The table below gives the lattice parameter a and formation energy of 7 crystals of space group Pmmm that contain nitrogen. All values come from PBEsol calculations carried out in VASP.

| crystal | a (Å) | formation energy (eV/atom) |
|---|---|---|
| Cd2Co3Ni3N2 | 3.7342 | −0.11 |
| Ru2NClF2 | 2.9765 | −0.60 |
| Fe2NClF2 | 2.9206 | −0.92 |
| TiNbMo2N4 | 3.0248 | −0.94 |
| Cr2NClF2 | 2.9340 | −1.40 |
| Y3ScAl2N6 | 3.2581 | −1.42 |
| Zr5HfN6 | 3.2111 | −1.97 |

The formation energy does not follow the lattice parameter a in any evident way here.